The table lists the band gap, volume per atom and density of 12 crystals that contain caesium, calculated with PBEsol in SIESTA. Measured band gaps are usually larger than those calculated with PBEsol.

```
crystal	structure	band gap (eV)	volume per atom (Å³)	density (g/cm³)
Cs2NaInF6	Fm-3m	5.314	17.4	4.9
Cs2TiF6	P-3m1	5.018	17.8	4.4
CsAsF6	R-3	4.770	17.1	3.9
CsNaF2	P4/mmm	3.981	21.5	3.7
CsNaCl2	P4/mmm	3.835	34.4	2.7
Cs2TeCl6	Fm-3m	2.403	31.6	3.5
Cs2PdCl6	Fm-3m	1.144	28.4	3.8
CsSb2	cubic Laves	0.000	34.6	6.0
CsSn4As3	P4/mmm	0.000	32.2	5.4
CsLaSi4	Pmmm	0.000	27.1	3.9
CsK2	P6_3/mmc	0.000	70.5	1.7
Cs4Ge3S3	Fmm2	0.000	35.5	4.0
```

Averaged over the 4 crystals that contain fluorine, the band gap is 4.771 eV. For the other crystals the average is 0.923 eV. For most crystals in the table, a larger band gap is accompanied by a smaller volume per atom. An exception to this tendency is CsNaCl2: its band gap is larger than that of CsLaSi4 (3.835 eV against 0.000 eV), yet its volume per atom is larger (34.4 Å³ against 27.1 Å³).